**Crystals of 5 elements and their calculated Poisson's ratio, longitudinal speed of sound and transverse speed of sound**

We calculated the Poisson's ratio, longitudinal speed of sound and transverse speed of sound of 11 crystals of 5 elements using PET-OMat-S as implemented in UPET 0.3.1, and the results are collected in the following table.

| crystal | structure | Poisson's ratio | longitudinal speed of sound (km/s) | transverse speed of sound (km/s) |
|---|---|---|---|---|
| Sc6Al3GaIn2N12 | P-1 | 0.261 | 8.2 | 4.69 |
| Li5MoAsPN | Pmmm | 0.214 | 6.5 | 3.93 |
| HfMn3Fe3Si4Ge2 | P1 | 0.235 | 6.2 | 3.63 |
| AlGa2InAsP3 | Pm | 0.259 | 5.4 | 3.09 |
| SrNiWPbO6 | F-43m | 0.300 | 5.2 | 2.80 |
| Al2GaIn5Sb2P6 | Fmm2 | 0.280 | 4.7 | 2.59 |
| AlGaIn8As8P2 | Pm | 0.270 | 4.3 | 2.39 |
| Al2GaCd3As3Se3 | Cm | 0.289 | 4.2 | 2.30 |
| Al2GaInSe2S4 | Pm | 0.288 | 3.5 | 1.90 |
| Zn2CdHgTe2Se2 | Pc | 0.312 | 3.3 | 1.74 |
| CaMgGaAgSe4 | I-4 | 0.384 | 3.7 | 1.62 |

The Poisson's ratio is highest for CaMgGaAgSe4 (0.384) and lowest for Li5MoAsPN (0.214). The Poisson's ratio tends to decrease as the transverse speed of sound increases, so that crystals whose transverse speed of sound is higher mostly show a lower Poisson's ratio. This trend does not hold for every pair, however. Of Sc6Al3GaIn2N12 and HfMn3Fe3Si4Ge2, Sc6Al3GaIn2N12 has the higher transverse speed of sound (4.69 km/s against 3.63 km/s), yet its Poisson's ratio (0.261) is higher than that of HfMn3Fe3Si4Ge2 (0.235). A further exception concerns SrNiWPbO6 and AlGaIn8As8P2: although SrNiWPbO6 has the higher transverse speed of sound (2.80 km/s against 2.39 km/s), its Poisson's ratio of 0.300 is higher than the 0.270 found for AlGaIn8As8P2. For the 4 crystals that contain selenium, the mean Poisson's ratio amounts to 0.318, whereas the other crystals have a mean of 0.260.

These calculations do not establish that all of the crystals can be made. Some of them exist only on paper.